Table of density, density of states near the Fermi level and volume per atom for 9 crystals with the rock-salt structure. The calculations were done in GPAW with rSCAN.

| crystal | density (g/cm³) | DOS within 0.2 eV of the Fermi level (states/eV per atom) | volume per atom (Å³) |
|---|---|---|---|
| CuO | 7.13 | 0.72 | 9.3 |
| FeO | 6.11 | 0.58 | 9.8 |
| HfN | 13.82 | 0.30 | 11.6 |
| ScC | 3.71 | 0.67 | 12.7 |
| CuSe | 7.10 | 0.51 | 16.7 |
| InP | 5.86 | 0.49 | 20.7 |
| YTe | 6.15 | 0.57 | 29.2 |
| YBi | 7.82 | 0.12 | 31.6 |
| LaBi | 7.79 | 0.09 | 37.1 |

Density of states near the Fermi level and volume per atom tend to move in opposite directions here: where the density of states near the Fermi level is higher, the volume per atom is mostly smaller. YTe and HfN don't fit this. The density of states near the Fermi level of YTe is higher (0.57 states/eV per atom vs. 0.30 states/eV per atom), but its volume per atom of 29.2 Å³ is larger than the 11.6 Å³ of HfN. FeO and YTe have nearly the same density of states near the Fermi level (0.58 states/eV per atom and 0.57 states/eV per atom) but clearly different volumes per atom: 9.8 Å³ and 29.2 Å³. The volume per atom runs from 9.3 Å³ for CuO up to 37.1 Å³ for LaBi.